Results for point defects in crystals that contain ruthenium: substitution energy, distance to the site's neighbours and change in volume per atom

Calculations with PBEsol in VASP provided the substitution energy, distance to the site's neighbours and change in volume per atom of the 13 point defects in crystals that contain ruthenium collected in the following table.

| crystal | crystal structure | defect | substitution energy (eV) | mean distance to neighbours (Å) | change in volume (%) |
|---|---|---|---|---|---|
| RuB2 | Pmmn | Ag-doped, cell of 48 atoms | 4.54 | 2.27 | 0.8 |
| LaRu2P2 | I4/mmm | Cu-doped, cell of 25 atoms | 1.54 | 2.37 | 0.3 |
| Al2Ru | I4/mmm | Fe-doped, −0.5% biaxial strain in the (001) plane, cell of 27 atoms | 0.93 | 2.75 | -0.4 |
| LiRuN | P6_3mc | Os-doped, +1.6% biaxial strain in the (0001) plane, cell of 24 atoms | 0.69 | 1.90 | 0.2 |
| Ru | fcc | Au-doped, cell of 27 atoms | 0.54 | 2.73 | 0.9 |
| YAl2Ru3 | P6/mmm | Sb-doped, cell of 36 atoms | 0.45 | 2.57 | 1.3 |
| Al2CuRu | P4/mmm | Si-doped, cell of 32 atoms | 0.40 | 2.51 | -0.4 |
| Ru4SiGe3 | R3 | Al-doped, cell of 32 atoms | 0.16 | 2.51 | 0.3 |
| PtRu | R-3m | Pd-doped, +1% biaxial strain in the (0001) plane, cell of 32 atoms | -0.25 | 2.76 | 0.1 |
| Zr4Ru2N | Fd-3m | Hf-doped, cell of 28 atoms | -0.26 | 2.67 | -0.2 |
| RuSb2 | Pnnm | Pt-doped, cell of 24 atoms | -0.40 | 2.67 | 1.3 |
| AlRu | P4/mmm | Au-doped, +3% biaxial strain in the (001) plane, cell of 32 atoms | -0.40 | 2.82 | 0.7 |
| Al4NiRu | R-3m | Pd-doped, cell of 24 atoms | -1.12 | 2.56 | 0.4 |

In the present set, the change in volume per atom offers no clear indication of the substitution energy.

The defects are treated as neutral, and their energies refer to the exchange of atoms with the pure elements.